For 12 crystals of space group P4/mmm, the elastic constant C13 and volume per atom were calculated with SevenNet-0+D3(BJ) in SevenNet and collected in the table below.

```
crystal     C13 (GPa)  volume per atom (Å³)
Na4SrTe2F2       -0.2                31.077
K2CaH2Br2        -0.1                27.846
Ba2HfPbO6        66.3                15.303
Ba2TiPbO6        73.3                14.426
KLaZr2O6        102.7                14.354
Sr2TaInO6        78.7                13.880
SrCaHf2O6        77.6                13.801
NaHf2BiO6       104.8                13.614
KLaSn2O6         89.4                13.575
LiSn2BiO6        98.8                13.243
LiTi2BiO6       125.2                11.542
ZrAl2PbO6       136.3                10.323
```

The crystals with the higher elastic constant C13 generally had the smaller volume per atom. The tendency did not hold for KLaZr2O6 and SrCaHf2O6. With a higher elastic constant C13 (102.7 GPa against 77.6 GPa), KLaZr2O6 nevertheless had the larger volume per atom of the two (14.354 Å³ against 13.801 Å³). NaHf2BiO6 and LiSn2BiO6 likewise did not follow the tendency: with 104.8 GPa against 98.8 GPa, NaHf2BiO6 had the higher elastic constant C13, while its volume per atom was larger, at 13.614 Å³ against 13.243 Å³ for LiSn2BiO6.